**A look at density and effective hole mass across crystals of three elements**

So what's in the table: 13 crystals of three elements, with density and effective hole mass for each, worked out using PBE in VASP.

```
crystal    structure  density (g/cm³)  hole mass (mₑ)
ScGa2N3       P6_3mc             4.92             0.6
TlAgSe          Pnma             8.53             0.5
Sc5InN6         P2/m             4.97             0.4
Mn2PCl          R-3m             4.10             0.8
NbSbO5            Cc             5.71             3.5
La4Hf3O12        R-3             8.10             1.2
RbLiS2          P3m1             2.36             1.0
CsSbSe2         P2/c             4.06             1.8
Sc5InN6           Cm             4.24             0.4
Sc5Al2N7        R-3m             4.19             0.4
BiVO4       I4_1/amd             6.07             0.9
Mg2ZrO4       spinel             4.11             1.8
LuScO3            R3             6.88             1.3
```

Between effective hole mass and density there's no clear relation in this table. Of all the crystals listed, TlAgSe comes out with the highest density, 8.53 g/cm³, while RbLiS2 has the lowest, 2.36 g/cm³.